This entry recorded the ionisation energy, electron affinity, band gap and net spin moment per atom of 7 single layers. All values were calculated at the PBEsol level with GPAW. The geometries used here came from an earlier relaxation with rev-vdW-DF2.

| crystal | ionisation energy (eV) | electron affinity (eV) | band gap (eV) | net moment per atom (μB) |
|---|---|---|---|---|
| MnCl2 | 6.2 | 4.315 | 1.9 | 1.667 |
| CrBr3 | 6.2 | 4.705 | 1.5 | 0.750 |
| NiI2 | 5.1 | 4.928 | 0.2 | 0.667 |
| ScFeCl6 | 7.4 | 6.624 | 0.7 | 0.625 |
| MnGeCl6 | 6.2 | 5.438 | 0.8 | 0.625 |
| CrGaS2Br2 | 5.8 | 5.464 | 0.4 | 0.500 |
| MoCl3 | 5.3 | 4.930 | 0.4 | 0.249 |

Of the crystals listed, MnCl2 had the largest net spin moment per atom, 1.667 μB, and MoCl3 had the smallest net spin moment per atom, 0.249 μB. A larger net spin moment per atom mostly went together with a smaller electron affinity. Not every crystal followed this tendency. ScFeCl6, with a net spin moment per atom of 0.625 μB, had a larger net spin moment per atom than MoCl3 (0.249 μB), yet its electron affinity of 6.624 eV was larger than the 4.930 eV of MoCl3.